The table lists volume per atom and density of states near the Fermi level for 10 crystals that contain mercury. All values were calculated with r2SCAN in GPAW.

| crystal | structure | volume per atom (Å³) | DOS within 0.2 eV of the Fermi level (states/eV per atom) |
|---|---|---|---|
| LaHg | CsCl type | 29.894 | 1.376 |
| TlHg3 | Cu3Au type | 27.325 | 0.282 |
| HgPdPb4 | I422 | 26.308 | 0.397 |
| NaHg2 | cubic Laves | 26.006 | 0.373 |
| GaHgSe2 | I4/mcm | 24.698 | 0.392 |
| NiHg4 | Im-3m | 22.665 | 0.232 |
| Ga2Hg | antifluorite | 21.939 | 0.341 |
| LiMgHg | half-Heusler | 21.276 | 0.449 |
| HgRuP2 | R3m | 20.765 | 0.743 |
| Al2HgC2 | P-3m1 | 13.220 | 0.099 |

Knowing the volume per atom of a crystal in this table says little about its density of states near the Fermi level.